**Results for crystals that contain magnesium: c-axis lattice thermal conductivity at 300 K, elastic constant C44 and elastic constant C12**

UPET 0.3.1 calculations at the PET-MAD-S 1.6 level provide the c-axis lattice thermal conductivity at 300 K, elastic constant C44 and elastic constant C12 listed here for 6 crystals that contain magnesium.

```
crystal           c-axis lattice thermal conductivity at 300 K (W/(m K))  C44 (GPa)  C12 (GPa)
MgGeN2 (R-3m)                                                         17        142      143.3
MgCdSe2 (R-3m)                                                         2         34       37.9
MgZn3Se4 (I-42m)                                                      14         36       45.7
SrMg2Bi2 (P-3m1)                                                       4         24       21.1
Cs2Mg2SbP (P4mm)                                                       1         14        3.8
MgZn4S5 (I-4m2)                                                       14         42       33.1
```

The highest elastic constant C12 in the table belongs to MgGeN2 (143.3 GPa), the lowest to Cs2Mg2SbP (3.8 GPa). As a rule, a higher elastic constant C12 goes with a higher elastic constant C44 in this table, though not in every case. MgCdSe2 and MgZn4S5 go against this tendency. The elastic constant C12 of MgCdSe2 is higher (37.9 GPa against 33.1 GPa), but its elastic constant C44 is lower (34 GPa against 42 GPa).